This page gives calculated mean nearest-neighbour distance and surface energy for 11 films with (110) faces. The calculations were done in UPET at the PET-OMat-S level.

| crystal | crystal structure | film | mean nearest-neighbour distance (Å) | surface energy (J/m²) |
|---|---|---|---|---|
| TaC(110) | zinc blende | 8.4 Å | 2.0439 | 2.0 |
| BeS(110) | zinc blende | 5.2 Å | 2.0470 | 0.7 |
| FeCo2Ni2(110) | I4/mmm | 5.3 Å | 2.4275 | 2.5 |
| TiSi2(110) | Fddd | 8.2 Å | 2.5091 | 2.2 |
| Li2GaRh(110) | F-43m | 8.4 Å | 2.5294 | 1.0 |
| GaAlAs2(110) | P4/mmm | 5.4 Å | 2.5490 | 0.2 |
| InP(110) | rock salt | 9.7 Å | 2.6860 | 0.5 |
| MgNbPt2(110) | P4/mmm | 4.0 Å | 2.7350 | 1.8 |
| In2Au(110) | antifluorite | 11.6 Å | 2.8709 | 0.5 |
| AuSn(110) | P4/mmm | 14.6 Å | 3.0274 | 0.4 |
| Sn(110) | fcc | 5.1 Å | 3.1324 | 0.3 |

There is a rough trend that the surface energy is lower where the mean nearest-neighbour distance is larger. In2Au(110) and GaAlAs2(110) go the other way. Although the mean nearest-neighbour distance of In2Au(110) (2.8709 Å) is larger than that of GaAlAs2(110) (2.5490 Å), the surface energy of In2Au(110) (0.5 J/m²) is higher than that of GaAlAs2(110) (0.2 J/m²). Compare TaC(110) and BeS(110). Their mean nearest-neighbour distances are close, 2.0439 Å and 2.0470 Å, while their surface energies are clearly apart, 2.0 J/m² and 0.7 J/m². The surface energy ranges from 0.2 J/m² for GaAlAs2(110) up to 2.5 J/m² for FeCo2Ni2(110).